**Surface energy, density of states near the Fermi level and work function of films with (100) faces: calculated values**

We consider 12 films with (100) faces. For each of them, surface energy, density of states near the Fermi level and work function were calculated with PBEsol, using VASP.

| crystal | crystal structure | film | surface energy (J/m²) | DOS within 0.2 eV of the Fermi level (states/eV per atom) | work function (eV) |
|---|---|---|---|---|---|
| Ti3Nb(100) | I4/mmm | 5.9 Å | 1.90 | 1.679 | 4.141 |
| W3Mo2(100) | C2/m | 3.5 Å | 3.53 | 0.829 | 4.297 |
| WMo3C4(100) | Imm2 | 4.3 Å | 3.87 | 0.692 | 4.368 |
| Th2CoN3(100) | Immm | 5.3 Å | 2.47 | 0.679 | 3.706 |
| WAs2(100) | C2/m | 4.0 Å | 1.40 | 0.619 | 4.594 |
| AlCu(100) | C2/m | 3.9 Å | 1.53 | 0.481 | 4.415 |
| WSiGe(100) | I4mm | 4.9 Å | 2.41 | 0.480 | 4.856 |
| In2Hg(100) | I4/mmm | 8.6 Å | 0.47 | 0.435 | 4.061 |
| Cu3Si(100) | I4/mmm | 3.6 Å | 1.56 | 0.411 | 4.397 |
| NiSi(100) | Pmmn | 5.9 Å | 1.80 | 0.367 | 4.968 |
| Ca2CuCl2O2(100) | I4/mmm | 3.8 Å | 0.65 | 0.202 | 5.402 |
| Si2GeC(100) | P-4m2 | 8.7 Å | 0.96 | 0.202 | 4.467 |

The surface energy and the density of states near the Fermi level go roughly hand in hand here. A higher surface energy generally comes with a higher density of states near the Fermi level. NiSi(100) and WAs2(100) run against this tendency. Although NiSi(100) has the higher surface energy (1.80 J/m², compared with 1.40 J/m² for WAs2(100)), its density of states near the Fermi level of 0.367 states/eV per atom is lower than the 0.619 states/eV per atom of WAs2(100). Likewise, WMo3C4(100) does not follow the tendency when set beside Ti3Nb(100). Its surface energy of 3.87 J/m² is higher than the 1.90 J/m² of Ti3Nb(100). Its density of states near the Fermi level of 0.692 states/eV per atom is nevertheless lower than the 1.679 states/eV per atom of Ti3Nb(100).